## Table of calculated density, band gap and mean nearest-neighbour distance: crystals with the zinc-blende structure that contain carbon

Using GPAW with PBE, we calculated the density, band gap and mean nearest-neighbour distance of 9 crystals with the zinc-blende structure that contain carbon. The table summarizes the values. The mean atomic mass column follows from the chemical formula and does not depend on the calculations.

| crystal | density (g/cm³) | band gap (eV) | mean atomic mass (u) | mean nearest-neighbour distance (Å) |
|---|---|---|---|---|
| SiC | 3.16 | 1.368 | 20.0 | 1.899 |
| TiC | 3.76 | 0.453 | 29.9 | 2.048 |
| ZrC | 5.22 | 0.470 | 51.6 | 2.201 |
| GeC | 5.71 | 1.644 | 42.3 | 1.999 |
| NbC | 6.19 | 0.000 | 52.5 | 2.091 |
| MoC | 7.00 | 0.000 | 54.0 | 2.026 |
| HfC | 9.79 | 0.283 | 95.3 | 2.189 |
| TaC | 11.34 | 0.000 | 96.5 | 2.093 |
| WC | 12.55 | 0.000 | 97.9 | 2.034 |

In most cases, a larger band gap goes together with a lower mean atomic mass. Compare HfC and NbC: the band gap is larger for HfC (0.283 eV as opposed to 0.000 eV), yet the mean atomic mass of HfC is higher, at 95.3 u against 52.5 u. The series TiC 0.453 eV, ZrC 0.470 eV, HfC 0.283 eV differs only in one element, taken further down the same group each time. The band gap does not follow one direction throughout.